Results for films with (100) faces that contain oxygen: mean nearest-neighbour distance, electron affinity, surface energy and band gap

Listed below are 12 films with (100) faces that contain oxygen together with their mean nearest-neighbour distance, electron affinity, surface energy and band gap, as obtained from calculations with PBEsol in Quantum ESPRESSO.

```
crystal	crystal structure	film	mean nearest-neighbour distance (Å)	electron affinity (eV)	surface energy (J/m²)	band gap (eV)
LiGaO2(100)	Pna2_1	10.8 Å	1.83	3.746	1.369	1.984
PbO2(100)	Pbcn	7.6 Å	2.11	7.282	1.156	0.493
KLaTiO4(100)	P4/nmm	3.8 Å	2.06	1.691	0.726	3.674
SiGeO4(100)	Pmn2_1	8.3 Å	1.75	5.707	2.252	1.176
LaNbSi2O8(100)	I-4m2	6.9 Å	1.73	4.598	0.481	2.607
BaPbO3(100)	I4/mcm	6.0 Å	2.20	4.646	0.696	0.903
TiSiO4(100)	Pmn2_1	8.4 Å	1.73	3.983	1.507	2.238
ScAlO3(100)	C2/m	18.5 Å	1.83	2.272	0.617	4.203
Sc2O3(100)	C2/m	17.2 Å	2.05	2.461	1.200	3.508
CaMnO3(100)	Pnma	7.9 Å	1.91	5.262	1.179	0.208
KLaC2O6(100)	Pmn2_1	5.1 Å	1.51	2.274	0.674	3.595
ZrHfO4(100)	I-4m2	4.0 Å	1.99	2.833	0.906	4.561
```

The largest electron affinity in the table belongs to PbO2(100) (7.282 eV), whereas the smallest electron affinity is found for KLaTiO4(100) (1.691 eV). As a rule, though not without exceptions, a larger band gap is accompanied by a smaller electron affinity. The trend does not hold for all pairs. The band gap of LaNbSi2O8(100) is larger than that of LiGaO2(100) (2.607 eV against 1.984 eV), but its electron affinity is larger (4.598 eV against 3.746 eV). The comparison between ZrHfO4(100) and KLaTiO4(100) yields an additional exception, since ZrHfO4(100) combines the larger band gap (4.561 eV versus 3.674 eV) with an electron affinity that is larger than that of KLaTiO4(100) (2.833 eV versus 1.691 eV).